Below you'll find distance to the site's neighbours and change in volume per atom for 10 point defects in crystals that contain carbon. These are calculated values. I used UPET with PET-MAD-S 1.6.

```
crystal    crystal structure                      defect  mean distance to neighbours (Å)  change in volume (%)
Na4CaCS                P-6m2  Cl-doped, cell of 28 atoms                             3.04                 1.412
HfNbWC3                 P3m1                      3.7% N                             2.34                 0.180
SiC                rock salt                     3.7% Al                             2.08                 0.106
Ti8Al4CN3              P-3m1                    8.33% Ga                             2.92                -0.118
TaC                rock salt  Ti-doped, cell of 54 atoms                             2.21                -0.296
Hf5NbC6                P-3m1   W-doped, cell of 48 atoms                             2.23                -0.378
Ti3AlC                 Pm-3m   N-doped, cell of 35 atoms                             2.08                -0.469
Nb2Si3C5                P3m1   N-doped, cell of 40 atoms                             2.02                -0.525
Zr5Al2C3                R-3m   W-doped, cell of 30 atoms                             2.15                -2.499
Si3C                    Imm2                     8.33% B                             1.67                -5.415
```

If you sort by change in volume per atom, the distance to the site's neighbours mostly rises along with it. A larger change in volume per atom tends to mean a larger distance to the site's neighbours. SiC with 3.7% Al and W-doped Hf5NbC6 go against this. SiC with 3.7% Al has the larger change in volume per atom of the two (0.106 % against -0.378 %), but its distance to the site's neighbours is smaller: 2.08 Å against 2.23 Å.